Crystals that contain selenium compared by band gaps

For 9 crystals that contain selenium, the band gaps were computed at the revPBE level with FLEUR MaX-R8.1. The table gives the results. Before these calculations, all structures were relaxed with a different method, PBEsol. Unlike the other columns, the mean atomic mass comes from the formula and not from the calculations.

<table>
<tr><th>crystal</th><th>structure</th><th>mean atomic mass (u)</th><th>band gap (eV)</th></tr>
<tr><td>Hg4Te3Se</td><td>P-43m</td><td>158.0</td><td>0.0</td></tr>
<tr><td>Sn2SeS</td><td>P4/mmm</td><td>87.1</td><td>0.0</td></tr>
<tr><td>Ge2TeSe</td><td>R-3m</td><td>88.0</td><td>0.2</td></tr>
<tr><td>Pb2SeS</td><td>P4/mmm</td><td>131.4</td><td>0.2</td></tr>
<tr><td>Cd4Te2SeS</td><td>P3m1</td><td>102.0</td><td>0.3</td></tr>
<tr><td>CaLuScTe2Se2</td><td>P2/m</td><td>96.2</td><td>0.6</td></tr>
<tr><td>CaYScTe2Se2</td><td>P2/m</td><td>83.9</td><td>0.6</td></tr>
<tr><td>MgZn4Se2S3</td><td>R3m</td><td>54.0</td><td>1.9</td></tr>
<tr><td>SrSe</td><td>rock salt</td><td>83.3</td><td>2.2</td></tr>
</table>

For CaYScTe2Se2 the mean atomic mass is 83.9 u and the band gap 0.6 eV. For SrSe the values are 83.3 u and 2.2 eV, close in the first and clearly different in the second. The mean atomic mass and the band gap tend to move in opposite directions. Where the mean atomic mass is higher, the band gap is mostly smaller.

An exception appears between Cd4Te2SeS (mean atomic mass 102.0 u, band gap 0.3 eV) and Sn2SeS (mean atomic mass 87.1 u, band gap 0.0 eV). The mean atomic mass is higher for Cd4Te2SeS, but its band gap is larger. Crystals that contain tellurium (5 in the table) reach a mean band gap of 0.3 eV, compared with 1.1 eV for the rest. With revPBE, calculated band gaps usually fall below measured values.